Calculated values of density of states near the Fermi level and work function follow for 8 films that contain silver. Method: PBE. Program: CP2K 2026.2. The structures had been relaxed beforehand with PBEsol.

```
crystal         crystal structure                    film  DOS within 0.2 eV of the Fermi level (states/eV per atom)  work function (eV)
AgAu5(110)                   C2/m                   5.4 Å                                                       0.26               5.019
AgAu(101)                  P4/mmm                  14.1 Å                                                       0.26               4.883
LiAg2Sn(110)              Heusler                   4.6 Å                                                       0.34               3.859
AgSbTe2(11-20)               R-3m                   6.4 Å                                                       0.44               4.604
MgAg(110)               CsCl type                   7.0 Å                                                       0.45               3.982
Ag3Sn(100)                   Pmmn                   4.8 Å                                                       0.47               4.377
CoAg2Sn(100)               P4/nmm                   8.2 Å                                                       0.85               4.390
FeAg(111)                       –  9 Å, Fe at the surface                                                       1.24               3.830
```

The smallest work function is that of FeAg(111), 3.830 eV. The largest is that of AgAu5(110), 5.019 eV. Broadly, as the work function rises here, the density of states near the Fermi level falls. One exception: CoAg2Sn(100) has a larger work function than LiAg2Sn(110), 4.390 eV against 3.859 eV, but a higher density of states near the Fermi level, 0.85 states/eV per atom against 0.34 states/eV per atom. LiAg2Sn(110) (3.859 eV) and FeAg(111) (3.830 eV) are close in work function, yet their density of states near the Fermi level values, 0.34 states/eV per atom and 1.24 states/eV per atom, differ clearly.